VASP 6.6.1 calculations with HSE06 give the ionisation energy and electron affinity listed here for 9 sheets that contain germanium. All geometries come from an earlier relaxation with PBEsol.

```
crystal,ionisation energy (eV),electron affinity (eV)
Ge4Te3S,4.2,3.3
Ge4TeSe3,4.3,3.2
Ge4Se3S,4.5,3.1
Ge3SnC4,5.2,2.3
ZnGeI4,6.0,3.6
CdGeI4,6.3,3.5
TiGeO3,6.3,3.5
GeSnPb6I16,6.4,3.6
GeSnO4,9.7,5.1
```

- Ionisation energy ranges from 4.2 eV for Ge4Te3S to 9.7 eV for GeSnO4.
- A higher ionisation energy is mostly found in crystals whose electron affinity is larger.
- The trend fails for Ge4Te3S against Ge3SnC4. Electron affinity: 3.3 eV and 2.3 eV. Ionisation energy: 4.2 eV and 5.2 eV. So Ge4Te3S has the larger electron affinity, yet its ionisation energy is lower.